## Computed effective hole mass, Young's modulus and effective electron mass across crystals of space group Pm

Listed are 14 crystals of space group Pm together with their effective hole mass, Young's modulus and effective electron mass. The numbers come from calculations with PBEsol, run in the unnamed code. Keep in mind that the mean atomic mass is simply worked out from the formula and is not an output of the calculations.

| crystal | mean atomic mass (u) | hole mass (mₑ) | Young's modulus (GPa) | electron mass (mₑ) |
|---|---|---|---|---|
| Zn2CdHgSe2S2 | 83.2 | 0.14 | 57 | 0.058 |
| Al4Ga2Sb3As2P | 66.1 | 0.15 | 88 | 0.084 |
| Cd4TeSe2S | 95.9 | 0.16 | 41 | 0.061 |
| AlIn3N4 | 53.4 | 0.17 | 169 | 0.068 |
| Zn4TeSe2S | 72.4 | 0.27 | 73 | 0.107 |
| MgZn2CdTe4 | 97.2 | 0.27 | 44 | 0.097 |
| Al2GaInP4 | 45.3 | 0.34 | 107 | 0.372 |
| Sc3AlN4 | 27.2 | 0.39 | 179 | 0.507 |
| Si3CN4 | 19.0 | 0.58 | 242 | 0.511 |
| Al2GaB5N8 | 18.1 | 1.07 | 431 | 0.520 |
| Zn3CdSn2O8 | 48.1 | 1.29 | 117 | 0.156 |
| YAl2GaN4 | 33.6 | 2.28 | 170 | 0.260 |
| YMgGaSnN4 | 44.7 | 2.41 | 119 | 0.173 |
| ZrHfTi2O8 | 41.1 | 4.15 | 60 | 1.648 |

- Crystals with a higher mean atomic mass tend to have a lower Young's modulus, though the trend has exceptions.
- Compare AlIn3N4 with ZrHfTi2O8. The mean atomic mass is 53.4 u for AlIn3N4 and 41.1 u for ZrHfTi2O8, so AlIn3N4 has the higher mean atomic mass. Even so, its Young's modulus is higher: 169 GPa against 60 GPa.
- For the 6 entries that contain nitrogen, the Young's modulus averages 218 GPa. For all other entries the average is 73 GPa.